The table below lists surface energy and mean nearest-neighbour distance for 11 films that contain cobalt, calculated with EAM in LAMMPS.

```
crystal        crystal structure    film  surface energy (J/m²)  mean nearest-neighbour distance (Å)
FeCo2(001)                I4/mmm   5.3 Å                   1.99                                 2.47
CoNi2(0001)                P-3m1   6.0 Å                   1.80                                 2.50
CoNiPd2(110)                Pmm2  10.6 Å                   1.59                                 2.55
Ta3Co2Mo(110)               Fmm2   4.2 Å                   2.13                                 2.60
Fe2Co(010)                  Fmmm  10.1 Å                   1.66                                 2.44
FeCoNi(100)                 I4mm   5.0 Å                   1.99                                 2.40
CoNi2Cu2(110)             I4/mmm   6.9 Å                   1.76                                 2.49
CoNiPd(11-20)               P3m1   3.9 Å                   1.95                                 2.47
FeCoPd2(110)                Pmmm   8.7 Å                   1.62                                 2.59
CoCu3(110)                 Fm-3m   4.1 Å                   1.58                                 2.45
FeCoNi2(110)                Pmmm   8.0 Å                   1.72                                 2.48
```

There is no clear link between mean nearest-neighbour distance and surface energy in this set. The surface energy is highest for Ta3Co2Mo(110), with 2.13 J/m², and lowest for CoCu3(110), with 1.58 J/m².